Entries: 9 point defects in crystals that contain nitrogen. Columns: change in volume per atom, maximum gap near the Fermi level and distance to the site's neighbours, as calculated with PBEsol in the unnamed code.

| crystal | crystal structure | defect | change in volume (%) | max. gap near the Fermi level (eV) | mean distance to neighbours (Å) |
|---|---|---|---|---|---|
| ZnAlNO | Pmc2_1 | Cl-doped, cell of 32 atoms | 4.9 | 1.8 | 2.3233 |
| Ga2In2As3N | Pm | 25% Sn | 3.7 | 0.4 | 2.4261 |
| SiGe5N8 | Pm | S-doped, cell of 28 atoms | 5.4 | 1.6 | 2.2388 |
| AlBN2 | Pmc2_1 | Pb-doped, cell of 32 atoms | 4.5 | 1.9 | 2.1773 |
| GaAlN2 | Cm | 16.7% Sn | 4.7 | 2.1 | 2.1165 |
| TaNbAl2N4O2 | P1 | Si-doped, cell of 30 atoms | 3.6 | 0.6 | 2.4769 |
| Si2N2O | Cmc2_1 | 25% Sb | 5.2 | 2.2 | 2.4730 |
| AlN | zinc blende | Li-doped, cell of 54 atoms | 0.6 | 2.7 | 2.0520 |
| Si3N4 | P6_3/m | 8.33% Pb | 5.2 | 2.5 | 2.0482 |

Of all entries, Li-doped AlN has the largest maximum gap near the Fermi level at 2.7 eV, while Ga2In2As3N with 25% Sn has the smallest at 0.4 eV. Crystals with a larger maximum gap near the Fermi level mostly have a smaller distance to the site's neighbours. Si2N2O with 25% Sb and S-doped SiGe5N8 run against this: Si2N2O with 25% Sb has the larger maximum gap near the Fermi level (2.2 eV against 1.6 eV), yet its distance to the site's neighbours is larger, 2.4730 Å against 2.2388 Å.